Crystals that contain tellurium: calculated band gaps

The table lists the band gaps of 14 crystals that contain tellurium, calculated with r2SCAN+D4 in the unnamed code. All structures used here had previously been relaxed with r2SCAN. The mean atomic mass column is derived from the formula, not from the calculations.

| crystal | mean atomic mass (u) | band gap (eV) |
|---|---|---|
| ZnHgTeSe (P3m1) | 118 | 0.000 |
| GaInTe3 (C2/m) | 113 | 0.000 |
| CdTe (R3m) | 120 | 1.186 |
| Mg2ZnCd2HgTe6 (C2) | 109 | 1.363 |
| Cd6TeSe2S3 (Cm) | 88 | 0.946 |
| BaTe2O6 (Cmcm) | 54 | 2.516 |
| Mg2ZnCd2HgTe6 (P1) | 109 | 1.365 |
| LuTe2 (P4/nmm) | 143 | 0.000 |
| LaBiTe2O (P4/nmm) | 124 | 0.751 |
| Ga2Te5 (I4/m) | 111 | 1.301 |
| Cd5Hg2Te6Se (Imm2) | 129 | 0.549 |
| In2TeS (Pmn2_1) | 97 | 1.458 |
| SrTe2O6 (Cmcm) | 49 | 2.567 |
| HgZnTe2 (R3m) | 130 | 0.366 |

As a rule, though not always, a larger band gap comes with a lower mean atomic mass. LaBiTe2O does not follow this pattern: its band gap is larger than that of GaInTe3 (0.751 eV against 0.000 eV), yet its mean atomic mass is higher (124 u against 113 u). The 3 crystals that contain oxygen have a mean band gap of 1.945 eV. For the remainder the mean is 0.776 eV.